A comparison of mean nearest-neighbour distance and density across crystals that contain silver

For 9 crystals that contain silver, the mean nearest-neighbour distance and density were calculated with r2SCAN, using the unnamed code, and the results are collected in the following table. Of the quantities listed, only the mean atomic mass is independent of the calculations, since it is fixed by the formula.

```
crystal             mean nearest-neighbour distance (Å)  density (g/cm³)  mean atomic mass (u)
AgGePS (R3m)                                      2.268              4.7                 60.88
AgCl (zinc blende)                                2.593              4.4                 71.66
Ag5PS4I2 (Amm2)                                   2.388              5.4                 79.36
SrAgGe3 (I4mm)                                    2.772              6.3                 82.68
Cu5AgSn2 (Pmm2)                                   2.645              9.2                 82.88
Al4NiAgPt2 (Amm2)                                 2.576              9.8                 83.08
CdAg5Sn2 (Pmm2)                                   2.953              9.5                111.15
Ag2Sn (R-3m)                                      2.904              9.2                111.48
AgAu5Sn6 (P-3m1)                                  2.827             10.9                150.41
```

- CdAg5Sn2 stands at the upper end of the range, with a mean nearest-neighbour distance of 2.953 Å, and AgGePS at the lower end, with 2.268 Å.
- Crystals with a larger mean nearest-neighbour distance tend, on the whole, to have a higher mean atomic mass as well.
- SrAgGe3 departs from this trend. Its mean nearest-neighbour distance is larger than that of Al4NiAgPt2 (2.772 Å against 2.576 Å), yet its mean atomic mass is lower (82.68 u against 83.08 u).
- A similar exception is presented by CdAg5Sn2 and AgAu5Sn6. Of the two, CdAg5Sn2 has the larger mean nearest-neighbour distance (2.953 Å and 2.827 Å, respectively), while its mean atomic mass of 111.15 u is nonetheless lower than the value of 150.41 u obtained for AgAu5Sn6.